The table below lists the minimum direct gaps of 15 crystals that contain tellurium, as calculated with PBE0@PBE in GPAW. The calculations were performed on structures previously relaxed with PBEsol. The mean atomic mass is not a result of the calculations but follows directly from the chemical formula.

\begin{tabular}{lrr}
\hline
crystal & minimum direct gap (eV) & mean atomic mass (u) \\
\hline
Mg5TeS4 (I4/m) & 3.762 & 37.74 \\
ZnTeO4 (F-43m) & 4.346 & 42.83 \\
CdTeO4 (Pmn2\_1) & 3.554 & 50.67 \\
WTeO6 (P2\_1/c) & 4.160 & 50.93 \\
Mg2TeS (P3m1) & 3.039 & 52.07 \\
Ga2TeS2 (I4\_1md) & 3.741 & 66.23 \\
Mg6Te5Se (P-3m1) & 2.435 & 71.90 \\
Zn2TeS (R3m) & 1.897 & 72.60 \\
Zn3TeSe2 (P3m1) & 2.137 & 80.28 \\
Li2AlInTe4 (I-4) & 3.316 & 83.26 \\
LaMg2Te3F (P-6m2) & 3.338 & 84.19 \\
Zn6Te5Se (P3m1) & 2.269 & 92.44 \\
Sr4Te3Se (Pm-3m) & 3.197 & 101.53 \\
YAgTe2 (P-42\_1m) & 2.331 & 112.99 \\
ZnHg2Te3 (C2) & 1.728 & 141.56 \\
\hline
\end{tabular}

On the whole, a higher mean atomic mass is accompanied by a smaller minimum direct gap, though some exceptions occur. An exception to this is found in Sr4Te3Se and Zn2TeS. The mean atomic mass of Sr4Te3Se is higher (101.53 u against 72.60 u), yet its minimum direct gap is larger, at 3.197 eV compared with 1.897 eV. Averaged over the 3 crystals that contain oxygen, the minimum direct gap comes to 4.020 eV, against 2.766 eV for the crystals that do not.